The numbers in this table are calculated, not measured: lattice parameter a, density and density of states near the Fermi level for 6 crystals of space group P-3m1, from vdW-DF-C09 runs in SIESTA.

```
crystal,a (Å),density (g/cm³),DOS within 0.2 eV of the Fermi level (states/eV per atom)
Ga2Ge2S5,3.653,4.3,0.100
NiPdBi2,4.225,11.5,0.607
Ga2Ge2Se5,3.834,5.7,0.149
Cd3Te2Se,4.159,7.2,0.393
NiAg2PdSn4,4.160,8.6,0.410
Ga2Ge2Te5,4.119,6.3,0.354
```

Of all crystals in the table, NiPdBi2 has the highest density of states near the Fermi level (0.607 states/eV per atom) and Ga2Ge2S5 the lowest density of states near the Fermi level (0.100 states/eV per atom). Lattice parameter a and density of states near the Fermi level give the same ranking for every crystal in the table. Down the group the density of states near the Fermi level goes up step by step, as Ga2Ge2S5 0.100 states/eV per atom, Ga2Ge2Se5 0.149 states/eV per atom, Ga2Ge2Te5 0.354 states/eV per atom shows. If we group the 3 crystals that contain germanium on their own, their density of states near the Fermi level averages 0.201 states/eV per atom. The others average 0.470 states/eV per atom.